The table below lists the band gaps of 10 crystals that contain barium, as calculated with PBE+D3(BJ) in Quantum ESPRESSO. The geometries entering the workflow had already been relaxed using PBE, not the method of the property calculations. No calculation is needed for the mean atomic mass, since it follows from the formula alone. The band gaps obtained here with PBE+D3(BJ) are usually below those found by measurement.

\begin{tabular}{lrr}
\hline
crystal & mean atomic mass (u) & band gap (eV) \\
\hline
Ba2Cl2O (Cmmm) & 72.31 & 3.0 \\
Ba2Br2O (Cmmm) & 90.09 & 2.9 \\
Ba2I2O (Cmmm) & 108.89 & 2.7 \\
BaZnO2 (P3\_121) & 58.68 & 2.3 \\
Ba3BiN (P6\_3/mmc) & 127.00 & 0.7 \\
BaCu2Se2 (I4/mmm) & 84.47 & 0.5 \\
Ba3C (P6\_3/mcm) & 106.00 & 0.0 \\
BaCaAl4Si2Pb2 (P3m1) & 75.59 & 0.0 \\
BaAu2Se2 (I4/mmm) & 137.84 & 0.0 \\
Ba2SnPbO6 (Fm-3m) & 69.66 & 0.0 \\
\hline
\end{tabular}

The series Ba2Cl2O 3.0 eV, Ba2Br2O 2.9 eV, Ba2I2O 2.7 eV differs in a single element that descends one group, and along it the band gap goes down each time. No clear connection between the mean atomic mass and the band gap can be seen in these results. If the crystals that contain oxygen are taken separately, their 5 values of band gap average 2.2 eV, whereas the others average 0.2 eV.